The following 15 crystals that contain platinum were calculated with PBEsol. The program was VASP. The table shows their mean nearest-neighbour distance and net spin moment per atom.

| crystal | mean nearest-neighbour distance (Å) | net moment per atom (μB) |
|---|---|---|
| NiPt6Ge (P4/mmm) | 2.7164 | 0.00 |
| FeNiPt2 (Cmmm) | 2.6193 | 0.00 |
| CoPtRu2Si4 (Pm) | 2.3627 | 0.02 |
| Al6CoPtIr4 (P4/mmm) | 2.5665 | 0.02 |
| VPtSi (P6_3/mmc) | 2.5000 | 0.13 |
| Co6Pt2SiGe3 (P3m1) | 2.3617 | 0.16 |
| Ni3Pd2Pt3 (Pmmm) | 2.6106 | 0.39 |
| FeNi3Pd3Pt (P-4m2) | 2.5556 | 0.75 |
| FeNi9Pt2 (P4/mmm) | 2.4865 | 0.76 |
| KEuPt2As2 (P-3m1) | 2.7263 | 1.07 |
| MnCo2Ni4Pt (I4/mmm) | 2.5041 | 1.15 |
| HoPtBi (half-Heusler) | 2.8820 | 1.25 |
| Fe3Co3Ni3Pd2Pt (Pm) | 2.4739 | 1.32 |
| MnCo9Pt2 (P-3m1) | 2.4938 | 1.45 |
| GdPtBi (P4_2/mmc) | 2.9349 | 2.38 |

At the top of the range lies GdPtBi, with a mean nearest-neighbour distance of 2.9349 Å. At the bottom lies Co6Pt2SiGe3, with 2.3617 Å. In this table, the mean nearest-neighbour distance and the net spin moment per atom show no clear relation.